Listed below are 12 crystals of space group R3 together with their volume per atom and density. The values come from r2SCAN calculations performed in the unnamed code. Of the quantities listed, the mean atomic mass is the one determined by the formula and not by the calculations.

```
crystal	volume per atom (Å³)	density (g/cm³)	mean atomic mass (u)
BaCe2SnO6	17.33	6.058	63.23
Al3InO6	9.42	5.141	29.18
CrWN2	9.13	11.996	65.96
Si7C	15.89	2.725	26.08
ZrHf3WMoN6	11.35	12.076	82.54
Ti3Cu2P6TeO24	12.72	3.509	26.89
Cd2GeSnO6	11.28	7.539	51.22
NbAgS3	21.01	4.694	59.39
LaSc2AlO6	11.99	4.874	35.18
YGa3O6	10.63	6.155	39.41
Sc2AlBiO6	11.90	5.885	42.19
GaIn3O6	11.89	7.125	51.02
```

In general, the density falls as the volume per atom rises, though not in every case. GaIn3O6 and Al3InO6 run counter to this tendency. GaIn3O6 has the larger volume per atom of the two, 11.89 Å³ against 9.42 Å³, but a higher density, 7.125 g/cm³ against 5.141 g/cm³. That GaIn3O6 is denser than Al3InO6 while having the larger volume per atom is explained by its heavier atoms. The mean atomic mass is 51.02 u for GaIn3O6 and 29.18 u for Al3InO6, and density is the ratio of mean atomic mass to volume per atom. The volumes per atom range from 9.13 Å³ for CrWN2 to 21.01 Å³ for NbAgS3. For ZrHf3WMoN6 the volume per atom is 11.35 Å³ and the density 12.076 g/cm³. For Cd2GeSnO6 the values are 11.28 Å³ and 7.539 g/cm³, so only the density differs appreciably.